**Calculated transverse speed of sound and heat capacity at 300 K of crystals of three elements**

For 13 crystals of three elements, the transverse speed of sound and heat capacity at 300 K were calculated with PET-OMAD-S, using UPET, and are given below.

```
crystal   structure  transverse speed of sound (km/s)  isobaric heat capacity at 300 K (J/(K·mol of atoms))
Zr3TiN4       Pm-3m                              4.41                                                 19.71
SrCaO2       P4/mmm                              3.85                                                 22.60
SiGeO4          I-4                              3.05                                                 16.51
ZnBe3Te4      P-43m                              2.59                                                 21.65
Zn4SO3        P-43m                              2.49                                                 21.06
SnSiO4          I-4                              2.21                                                 17.17
Zn4SeO3       P-43m                              2.18                                                 21.60
LiIn2Rh     Heusler                              2.11                                                 23.82
MgZn3Te4      P-43m                              1.95                                                 23.97
LuInCu2     Heusler                              1.90                                                 25.16
Cu4I3Cl       P-43m                              1.68                                                 24.80
Cs3RbF4       Pm-3m                              1.60                                                 25.73
Cs3RbBr4      Pm-3m                              1.26                                                 26.17
```

Crystals with a higher transverse speed of sound mostly had a lower heat capacity at 300 K. SrCaO2 and SnSiO4 went against this. With a transverse speed of sound of 3.85 km/s, SrCaO2 exceeded SnSiO4, at 2.21 km/s, yet the heat capacity at 300 K of SrCaO2 was 22.60 J/(K·mol of atoms) and thus higher than the 17.17 J/(K·mol of atoms) of SnSiO4. The highest heat capacity at 300 K in the table, 26.17 J/(K·mol of atoms), was found for Cs3RbBr4. The lowest, 16.51 J/(K·mol of atoms), was found for SiGeO4.